Results for crystals that contain gallium: band gaps

This entry records the band gaps of 9 crystals that contain gallium. The values came from HSE06@PBE calculations run in GPAW. Geometry: relaxed with r2SCAN+D3(BJ) prior to the calculations recorded here. The mean atomic mass was added from the formula and did not come from the calculations.

| crystal | structure | band gap (eV) | mean atomic mass (u) |
|---|---|---|---|
| AlGaTe2 | P3m1 | 1.2 | 87.98 |
| Ga6Te4SeS | Cm | 1.5 | 86.65 |
| GaSe | P6_3mc | 1.7 | 74.35 |
| GaTlS2 | P-6m2 | 1.1 | 84.56 |
| ZnGa2S4 | I-4 | 3.5 | 47.58 |
| Ga8Te3Se3S2 | Pm | 1.4 | 77.60 |
| Al7GaTe3Se3S2 | Pm | 1.6 | 58.90 |
| Ga6Se5S | Cm | 1.8 | 70.44 |
| GaIn3Te2S2 | P3m1 | 1.0 | 91.69 |

The table showed a tendency for the mean atomic mass to be lower in crystals whose band gap was larger. One case ran the other way: AlGaTe2, with the larger band gap (1.2 eV against 1.1 eV for GaTlS2), had a mean atomic mass of 87.98 u, higher than the 84.56 u of GaTlS2. Of the crystals in the table, ZnGa2S4 had the largest band gap (3.5 eV) and GaIn3Te2S2 the smallest band gap (1.0 eV). The mean band gap was 1.3 eV among the 5 crystals that contain tellurium and 2.0 eV among the rest.